# Crystals of space group Cmmm: net spin moment per atom and density of states near the Fermi level

For 9 crystals of space group Cmmm, the net spin moment per atom and density of states near the Fermi level were calculated with LDA using SIESTA 5.4.2 and are given below. Prior to these calculations, the structures were relaxed with PBE. The mean atomic mass is not a result of the calculations but follows from the chemical formula.

| crystal | net moment per atom (μB) | mean atomic mass (u) | DOS within 0.2 eV of the Fermi level (states/eV per atom) |
|---|---|---|---|
| Co2NiPt | 1.1 | 92.9 | 1.25 |
| CoCu2Pt | 0.5 | 95.3 | 1.24 |
| FeCoPd2 | 1.4 | 81.9 | 1.04 |
| FeCoPt2 | 1.4 | 126.2 | 1.00 |
| FeCoNi2 | 1.4 | 58.0 | 0.89 |
| CoCu2Ag | 0.4 | 73.5 | 0.85 |
| Mn2AlGa2 | 1.0 | 55.3 | 0.67 |
| Fe2NiPt | 1.6 | 91.4 | 0.67 |
| Mn2AlB2 | 0.1 | 31.7 | 0.62 |

Values of density of states near the Fermi level extend from 0.62 states/eV per atom, calculated for Mn2AlB2, up to 1.25 states/eV per atom, calculated for Co2NiPt. A higher density of states near the Fermi level is in general accompanied by a higher mean atomic mass. The tendency is not followed by FeCoNi2 and Fe2NiPt. Although the density of states near the Fermi level of FeCoNi2 is higher (0.89 states/eV per atom against 0.67 states/eV per atom), its mean atomic mass is lower than that of Fe2NiPt (58.0 u against 91.4 u). Likewise, Co2NiPt is found to have a higher density of states near the Fermi level than FeCoPt2, 1.25 states/eV per atom as opposed to 1.00 states/eV per atom, while its mean atomic mass is nevertheless lower, with 92.9 u for Co2NiPt and 126.2 u for FeCoPt2. For the 6 crystals that contain cobalt, the mean density of states near the Fermi level amounts to 1.04 states/eV per atom. For all others it is 0.65 states/eV per atom. Along the series FeCoNi2 0.89 states/eV per atom, FeCoPd2 1.04 states/eV per atom, FeCoPt2 1.00 states/eV per atom, where only one element changes down a group, the density of states near the Fermi level rises at some steps and falls at others.